Computed Fermi velocity and density of states near the Fermi level for crystals of three elements

Below are calculated Fermi velocity and density of states near the Fermi level for 13 crystals of three elements. The values come from PBEsol calculations run in Elk 10.4.9. The column for mean atomic mass is derived from the formula alone.

```
crystal	structure	mean atomic mass (u)	mean Fermi velocity (×10⁵ m/s)	DOS within 0.2 eV of the Fermi level (states/eV per atom)
Ti2AsC	R-3m	45.67	2.99	0.772
TaNbMo2	Heusler	116.44	8.06	0.585
NiRuGe2	P4/mmm	76.26	4.23	0.508
AlInPt	half-Heusler	112.29	10.88	0.380
AuPd2Bi	Heusler	154.70	7.83	0.369
NiCu2Bi	Heusler	98.69	6.07	0.364
MgCuSn	half-Heusler	68.85	10.06	0.339
HfTaN2	P-6m2	96.86	5.01	0.320
ZrWN	P3m1	96.36	6.30	0.311
LuPd2Sb	Heusler	127.39	5.58	0.281
Li2InCd	F-43m	60.28	11.04	0.252
MgAgBi	half-Heusler	113.72	8.39	0.214
AlCuPt2	P4/mmm	120.17	5.92	0.186
```

There is no clear relation between Fermi velocity and density of states near the Fermi level in this table. The density of states near the Fermi level ranges from 0.186 states/eV per atom for AlCuPt2 to 0.772 states/eV per atom for Ti2AsC.